# A comparison of formation energy and maximum zone-centre phonon frequency without LO shift among crystals that contain bismuth

Using SevenNet-0+D3(BJ) calculations run in SevenNet, the formation energy and maximum zone-centre phonon frequency without LO shift were determined for 10 crystals that contain bismuth. The results are shown below. The mean atomic mass given in the table is not a calculated result but follows directly from the chemical formula.

```
crystal      structure  formation energy (eV/atom)  max. phonon at Γ, no LO shift (cm⁻¹)  mean atomic mass (u)
GaBi5Te5Se4       P3m1                     -0.3055                                   167                   138
Bi2Sb2Te5Se       C2/m                     -0.2304                                   162                   138
PrBiSe2Cl2        P4mm                     -1.4752                                   253                    96
PrBiS2Cl2         P4mm                     -1.5361                                   310                    81
Bi3AsO7            P-1                     -1.3591                                   658                    74
LaScBi2O6           R3                     -2.4254                                   562                    70
Cu2BiSbO4       P2_1/m                     -0.7985                                   553                    65
RbLiBi2O6          R32                     -1.1496                                   613                    61
Bi3As5O12           P1                     -1.2606                                   752                    60
Sr2NbBiO6         Amm2                     -2.3894                                   804                    57
```

The maximum zone-centre phonon frequency without LO shift and the mean atomic mass broadly move in opposite directions. Where the maximum zone-centre phonon frequency without LO shift is higher, the mean atomic mass is usually lower. Comparing Bi3AsO7 with Cu2BiSbO4 shows a departure from the tendency: Bi3AsO7 has the higher maximum zone-centre phonon frequency without LO shift (658 cm⁻¹ versus 553 cm⁻¹) but the higher mean atomic mass (74 u versus 65 u). At 804 cm⁻¹, the maximum zone-centre phonon frequency without LO shift of Sr2NbBiO6 is highest among these crystals, and at 162 cm⁻¹, that of Bi2Sb2Te5Se is lowest. For the 6 crystals that contain oxygen, the maximum zone-centre phonon frequency without LO shift averages 657 cm⁻¹. The remaining entries average 223 cm⁻¹.